**Results for crystals of space group I4/mcm that contain sulfur: lattice parameter a, band gap on the k-point mesh and formation energy**

The following table holds calculated values of the lattice parameter a, band gap on the k-point mesh and formation energy for 6 crystals of space group I4/mcm that contain sulfur. The calculations were done with PBE in VASP. Zero stands for any gap under 0.1 eV. The mean atomic mass in the table was not calculated but follows from the formula of each crystal.

```
crystal    mean atomic mass (u)  a (Å)  gap on the k-point mesh (eV)  formation energy (eV/atom)
SrDy2MnS5                 69.76   7.64                           1.0                      -1.980
BaPr2MnS5                 70.49   7.96                           0.9                      -2.050
BaNd2MnS5                 71.23   7.91                           0.9                      -2.050
BaDy2NiS5                 75.70   7.61                           0.2                      -1.934
BaPr2FeS5                 70.59   7.93                           0.0                      -1.975
BaHo2FeS5                 75.93   7.66                           0.0                      -1.948
```

Where the formation energy is higher, the lattice parameter a is mostly smaller. Against this tendency, BaPr2FeS5 has a higher formation energy than SrDy2MnS5 (-1.975 eV/atom against -1.980 eV/atom) and still a larger lattice parameter a (7.93 Å against 7.64 Å). The largest lattice parameter a in the table is found for BaPr2MnS5 (7.96 Å), and the smallest for BaDy2NiS5 (7.61 Å).